The following table lists 7 crystals that contain phosphorus together with their densities of states near the Fermi level, values that were obtained from PBE calculations carried out in PySCF 2.15.1. The column of mean atomic masses stands apart from the rest, as these values follow from the formula rather than from the calculations.

| crystal | structure | DOS within 0.2 eV of the Fermi level (states/eV per atom) | mean atomic mass (u) |
|---|---|---|---|
| AlSbAsP | Pmm2 | 0.257 | 63.7 |
| YP | rock salt | 0.103 | 59.9 |
| WP | rock salt | 1.028 | 107.4 |
| Mo3PC2 | R32 | 0.288 | 57.1 |
| Al2Ga2PN3 | P3m1 | 0.058 | 33.3 |
| PrP | rock salt | 6.772 | 85.9 |
| WP | WC type | 0.397 | 107.4 |

The density of states near the Fermi level and the mean atomic mass broadly move together in this set, so that crystals with a higher density of states near the Fermi level mostly show a higher mean atomic mass as well. PrP runs against this tendency: its density of states near the Fermi level of 6.772 states/eV per atom is higher than that of WP (WC type) (0.397 states/eV per atom), yet its mean atomic mass, 85.9 u, is lower than the 107.4 u found for WP (WC type). Of all the crystals listed, PrP shows the highest density of states near the Fermi level (6.772 states/eV per atom), while the lowest density of states near the Fermi level belongs to Al2Ga2PN3 (0.058 states/eV per atom).